This covers 15 crystals of space group R3 that contain oxygen. The elastic constant C44, density and elastic constant C33 in the table were all obtained from SevenNet-l3i5 calculations in SevenNet.

| crystal | C44 (GPa) | density (g/cm³) | C33 (GPa) |
|---|---|---|---|
| LuAl3O6 | 99 | 5.999 | 303.70 |
| Lu2AlGaO6 | 75 | 7.912 | 267.64 |
| Al2CdGeO6 | 74 | 5.553 | 313.06 |
| Fe2RuSbO6 | 68 | 6.245 | 206.85 |
| AlIn3O6 | 67 | 6.494 | 227.60 |
| YAlIn2O6 | 66 | 6.007 | 183.29 |
| Ti3AlO6 | 63 | 4.372 | 261.08 |
| GdGa3O6 | 53 | 6.847 | 212.91 |
| CoNi2WO6 | 52 | 6.955 | 195.72 |
| HfTiMn2O6 | 40 | 6.061 | 202.10 |
| LiHfTiBiO6 | 36 | 7.135 | 151.84 |
| ScTiRuBiO6 | 33 | 6.645 | 155.15 |
| La2ScAlO6 | 33 | 5.436 | 173.02 |
| NaNb2CuO6 | 31 | 5.111 | 177.55 |
| MgZn3Cu2O6 | 22 | 5.030 | 135.81 |

As far as this table goes, the elastic constant C44 doesn't follow the density in any consistent way. The highest density here belongs to Lu2AlGaO6, at 7.912 g/cm³. The lowest density belongs to Ti3AlO6, at 4.372 g/cm³.